**Table of elastic constant C13, elastic constant C11 and Debye temperature for crystals that contain indium**

The table below lists the elastic constant C13, elastic constant C11 and Debye temperature of 13 crystals that contain indium, calculated with LDA in CP2K. The column for mean atomic mass requires no calculation, since it is determined by the chemical formula.

```
crystal	structure	mean atomic mass (u)	C13 (GPa)	C11 (GPa)	elastic Debye temperature (K)
InBP2	R3m	47	64.94	125	403.7
ScInO3	R3c	42	130.24	315	522.0
ScInN2	P-4m2	47	130.43	245	399.6
AlIn2Sb2P	I-4m2	89	43.09	101	257.7
AlIn2Sb2As	P3m1	96	29.86	92	237.2
GaInS3	R3c	56	53.02	144	285.6
AlIn2AsP2	P3m1	66	40.36	125	323.2
YSc2InN4	I4/mmm	44	127.82	369	665.9
Al2InSbAs2	P3m1	73	33.91	104	288.2
GaInS2	P4/mmm	62	48.32	114	288.1
AlInAs2	P-4m2	73	51.25	121	302.0
AlInP2	P3m1	51	41.74	135	380.0
AlGaInN3	P3m1	42	93.65	308	558.7
```

Ordering the crystals by mean atomic mass shows that the Debye temperature mostly runs the other way. Those with a higher mean atomic mass usually have a lower Debye temperature. A counterexample is provided by AlInAs2 and GaInS3. The former has the higher mean atomic mass, 73 u as opposed to 56 u, but the higher Debye temperature, 302.0 K as opposed to 285.6 K. Averaged over the 3 crystals that contain nitrogen, the Debye temperature is 541.4 K. The average for the other crystals is 328.8 K. These calculations do not establish that each of the crystals can be prepared, and some have so far been described only on paper.